This page collects the calculated lattice thermal conductivity at 300 K, formation energy and density of 14 crystals of four elements, obtained with PET-OMAD-S+D3(BJ) in UPET. Mean atomic masses come from the formulas, not from the calculations.

```
crystal             lattice thermal conductivity at 300 K (W/(m K))  mean atomic mass (u)  formation energy (eV/atom)  density (g/cm³)
AlGaInSb3 (Imm2)                                                9.7                    96                     −0.0192              5.4
Zn2SiGeSb4 (I-4)                                               13.9                    90                      0.0979              5.6
Al2InSb2As (I-4m2)                                              8.1                    81                     −0.0848              4.9
Cu2ZnSnSe4 (I-42m)                                              6.9                    78                     −0.2978              6.0
Al2GaSb2As (I-4m2)                                             20.8                    74                     −0.1282              4.7
AlGaInAs3 (Imm2)                                               13.9                    73                     −0.2363              5.1
AlGaIn2P4 (R3m)                                                28.4                    56                     −0.2681              4.2
ScGaIn2N4 (R3m)                                                 5.9                    50                     −0.5703              7.4
Y3Sc2InN6 (P-3m1)                                              10.5                    46                     −1.7086              6.1
Al2GaInP4 (I-42m)                                              24.9                    45                     −0.3831              3.6
Zn2SiGeP4 (I-4)                                                35.3                    44                     −0.2315              4.0
YSc2InN4 (C2/m)                                                10.3                    44                     −1.5651              6.1
Y2ScGaN4 (R3m)                                                  5.9                    44                     −1.5611              6.1
Sc2GaInN4 (C2/m)                                                7.9                    41                     −1.1282              6.3
```

Averaged over the 3 crystals that contain phosphorus, the lattice thermal conductivity at 300 K is 29.5 W/(m K). For the others it is 10.3 W/(m K). In most cases, a crystal with a higher lattice thermal conductivity at 300 K has a lower density. Zn2SiGeSb4 and Al2InSb2As are an exception. With 13.9 W/(m K) against 8.1 W/(m K), Zn2SiGeSb4 has the higher lattice thermal conductivity at 300 K, yet its density of 5.6 g/cm³ is higher than the 4.9 g/cm³ of Al2InSb2As. Y3Sc2InN6 also deviates. Its lattice thermal conductivity at 300 K of 10.5 W/(m K) is higher than the 9.7 W/(m K) of AlGaInSb3, but its density of 6.1 g/cm³ is higher than the 5.4 g/cm³ of AlGaInSb3.